The entries of the following table give the band gaps of 12 crystals of space group P-3m1 that contain sulfur, as computed with LDA in FLEUR. Structural relaxation had been carried out with r2SCAN+D3(BJ) before the properties were calculated. The column for the mean atomic mass requires no calculation, as its values are determined by the chemical formula alone.

```
crystal,mean atomic mass (u),band gap (eV)
NbSnS4,56.6,0.000
ZrSn3S8,58.7,0.480
TiReS4,60.4,0.000
WMoS4,68.0,0.822
SiSn3Se4S4,69.0,0.246
NbPtS4,69.4,0.000
TiSn3Se4S4,70.7,0.217
SbS,76.9,0.000
ZrPt3S8,77.7,0.697
HfPtS4,83.6,0.546
WSeS,98.3,0.772
Bi4SeS,157.8,0.000
```

Neither a rising nor a falling tendency of the band gap with the mean atomic mass can be made out in these data. Band gaps obtained with LDA generally fall below the measured values.